The following table contains calculated bulk modulus, band gap and Young's modulus for 8 crystals of space group Pmc2_1. The calculations were done with PBE in VASP.

```
crystal     bulk modulus (GPa)  band gap (eV)  Young's modulus (GPa)
Cu2ICl                      41          0.825                  35.35
Al2SbAs                     57          0.849                  82.07
CdZnS2                      61          1.428                  61.74
Al2PN                      122          0.564                 167.73
Pd2SiGe                    135          0.000                 126.51
CoAuSi2                    148          0.000                 175.69
PdPtSi2                    162          0.000                 178.19
Ti2NiPtSi2                 180          0.000                 256.02
```

Looking at the band gaps and bulk moduli together, a larger band gap is mostly accompanied by a lower bulk modulus. This does not hold for CdZnS2 and Cu2ICl. Although the band gap of CdZnS2 is larger (1.428 eV compared with 0.825 eV), its bulk modulus of 61 GPa is higher than the 41 GPa of Cu2ICl. Separating the 4 crystals that contain silicon from the rest gives mean band gaps of 0.000 eV and 0.916 eV, respectively.